# Crystals of space group R3: band gaps

We calculated the band gaps of 11 crystals of space group R3 with AM05, using VASP 6.6.1. The table collects the results. The geometries come from an earlier relaxation with PBE, not from the method used for the values. Unlike the other columns, the mean atomic mass is taken from the formula alone. Measured band gaps are usually larger than those calculated with AM05.

```
crystal     mean atomic mass (u)  band gap (eV)
Li2TaNbO6                  38.37            3.5
LiTa2HO6                   46.58            3.3
LiNb2HO6                   28.98            3.0
AlGa3O6                    33.21            3.0
LiV2HO6                    20.58            2.2
AlGaIn2O6                  42.23            1.9
ZnCdSn2O6                  51.12            1.1
AlFeBi2O6                  59.68            0.9
Ni4Si3Ge                   48.96            0.0
Hf3W3BiSb                 177.22            0.0
Hf6W6BiSb3                171.77            0.0
```

Crystals with a larger band gap mostly have a lower mean atomic mass. Li2TaNbO6 and LiV2HO6 go against this. Li2TaNbO6 has the larger band gap, 3.5 eV to 2.2 eV, while its mean atomic mass of 38.37 u is higher than the 20.58 u of LiV2HO6.